For 10 crystals of space group Imma that contain fluorine I calculated the volume per atom and formation energy with PBE+U, using VASP. The results are in the table below. I took the mean atomic mass straight from the formula, not from the calculations.

| crystal | volume per atom (Å³) | mean atomic mass (u) | formation energy (eV/atom) |
|---|---|---|---|
| Li2ZnCoF7 | 11.9 | 24.7 | -2.61 |
| NaCaNi2F7 | 12.7 | 28.5 | -2.99 |
| Na2MgMnF7 | 13.0 | 23.5 | -3.18 |
| NaSrCo2F7 | 13.9 | 32.9 | -2.99 |
| KMgFeF6 | 15.6 | 25.9 | -3.18 |
| KCrAgF6 | 15.7 | 34.8 | -2.54 |
| KCrFeF6 | 16.0 | 29.0 | -2.94 |
| GaTl2FeF7 | 16.5 | 60.7 | -2.54 |
| RbVFeF6 | 16.6 | 34.0 | -3.03 |
| CsCoPdF5 | 17.3 | 49.2 | -2.27 |

Volume per atom ranges from 11.9 Å³ for Li2ZnCoF7 up to 17.3 Å³ for CsCoPdF5. Where the volume per atom is larger, the mean atomic mass is usually higher too. Na2MgMnF7 does not fit the trend. Compared with Li2ZnCoF7, its volume per atom is larger (13.0 Å³ against 11.9 Å³), while its mean atomic mass is lower (23.5 u against 24.7 u). GaTl2FeF7 and RbVFeF6 have nearly the same volume per atom (16.5 Å³ and 16.6 Å³), but clearly different mean atomic masses (60.7 u and 34.0 u). Averaged over the 3 crystals that contain sodium, the volume per atom is 13.2 Å³, against 15.7 Å³ for the rest.